## Mean nearest-neighbour distance and formation energy in crystals of four elements

The table below lists 9 crystals of four elements. For each crystal it gives the mean nearest-neighbour distance and formation energy. All values were calculated with PBE in VASP 6.6.1.

| crystal | structure | mean nearest-neighbour distance (Å) | formation energy (eV/atom) |
|---|---|---|---|
| ScVSiGe | Pm | 2.54 | -0.51 |
| Hf2MoCN2 | P-3m1 | 2.24 | -0.99 |
| RuMoSi2Ge2 | Amm2 | 2.64 | -0.15 |
| Ba2ZrTaO6 | P4/mmm | 2.25 | -3.07 |
| HfCdSbN | P3m1 | 2.27 | 0.00 |
| VCo3NiMo | C2 | 2.52 | -0.05 |
| Sr2NbAuO6 | Fm-3m | 2.18 | -2.08 |
| ZrHf6MoN4 | Imm2 | 2.19 | -1.13 |
| Ti2SnPb3O9 | Pm | 2.03 | -2.02 |

- Let us start with the formation energy. HfCdSbN has the highest formation energy in the table, at 0.00 eV/atom. Ba2ZrTaO6 has the lowest, at -3.07 eV/atom.
- The mean nearest-neighbour distance and the formation energy tend to move together. Where the mean nearest-neighbour distance is larger, the formation energy is usually higher too. A few crystals may not follow this.
- The trend has exceptions, and ScVSiGe and HfCdSbN are one example. ScVSiGe has a larger mean nearest-neighbour distance than HfCdSbN (2.54 Å versus 2.27 Å). Still, the formation energy of ScVSiGe is lower (-0.51 eV/atom versus 0.00 eV/atom).
- The table contains 3 crystals that contain oxygen. For these, the mean formation energy comes to -2.39 eV/atom. For all others it comes to -0.47 eV/atom.